For 10 crystals of space group Pm we calculated the formation energy and density of states near the Fermi level with PBEsol in Quantum ESPRESSO, and the table collects those values.

<table>
<tr><th>crystal</th><th>formation energy (eV/atom)</th><th>DOS within 0.2 eV of the Fermi level (states/eV per atom)</th></tr>
<tr><td>GeSnPb3C3</td><td>1.19</td><td>0.187</td></tr>
<tr><td>Ni3PdSiGe3</td><td>-0.43</td><td>0.284</td></tr>
<tr><td>NbWCN</td><td>-0.43</td><td>0.511</td></tr>
<tr><td>AlGaPN</td><td>-0.47</td><td>0.079</td></tr>
<tr><td>Ti3TaSi3Ge</td><td>-0.51</td><td>0.597</td></tr>
<tr><td>CoPtSi</td><td>-0.51</td><td>0.760</td></tr>
<tr><td>CoPd3Si3Ge</td><td>-0.57</td><td>0.290</td></tr>
<tr><td>PtRu3Si3Ge</td><td>-0.59</td><td>0.469</td></tr>
<tr><td>CoNi2PtSi4</td><td>-0.64</td><td>0.275</td></tr>
<tr><td>Al5CoCuPt2Ir</td><td>-0.72</td><td>0.337</td></tr>
</table>

The formation energy spans from -0.72 eV/atom for Al5CoCuPt2Ir up to 1.19 eV/atom for GeSnPb3C3. If you try to match formation energy against density of states near the Fermi level, nothing systematic comes out here.